In VASP 6.6.1, with PBE, the outward shift of the neighbours and maximum shift of a host atom were calculated for 9 germanium vacancies, and the table reports the results.

```
crystal     crystal structure                                                                 defect  mean outward shift of neighbours (Å)  max. shift of a host atom (Å)
Si3Ge3Sn2                  Pm                   Ge vacancy (next to 2 Ge and 2 Si), cell of 31 atoms                                −0.638                          2.229
Si2GeSn                  Pmm2  Ge vacancy, −2.4% biaxial strain in the (001) plane, cell of 31 atoms                                −0.324                          0.492
SiGe7                    Amm2                             Ge vacancy (site 2 of 5), cell of 31 atoms                                −0.304                          0.474
SiGe9                     R3m                             Ge vacancy (site 6 of 9), cell of 29 atoms                                −0.295                          0.332
Si2Ge3SnN8                 Pm                             Ge vacancy (site 1 of 3), cell of 27 atoms                                −0.005                          0.326
Si2Ge                      Cm                   Ge vacancy (next to 2 Ge and 2 Si), cell of 23 atoms                                −0.186                          0.308
SiGe2SnO8                Cmm2                             Ge vacancy (site 1 of 2), cell of 23 atoms                                 0.101                          0.166
CoGe                    P2_13                                           Ge vacancy, cell of 31 atoms                                −0.037                          0.152
Ge3N4                   Fd-3m                             Ge vacancy (6-fold site), cell of 27 atoms                                 0.130                          0.134
```

The outward shift of the neighbours and the maximum shift of a host atom tend to move in opposite directions: crystals with a larger outward shift of the neighbours mostly show a smaller maximum shift of a host atom. The tendency does not hold for the Ge vacancy in Si2Ge3SnN8 and the Ge vacancy in Si2Ge. Of the two, the Ge vacancy in Si2Ge3SnN8 has the larger outward shift of the neighbours (−0.005 Å against −0.186 Å), while its maximum shift of a host atom is larger: 0.326 Å against 0.308 Å. Among these crystals, the Ge vacancy in Ge3N4 has the largest outward shift of the neighbours, at 0.130 Å, while the Ge vacancy in Si3Ge3Sn2 has the smallest, at −0.638 Å.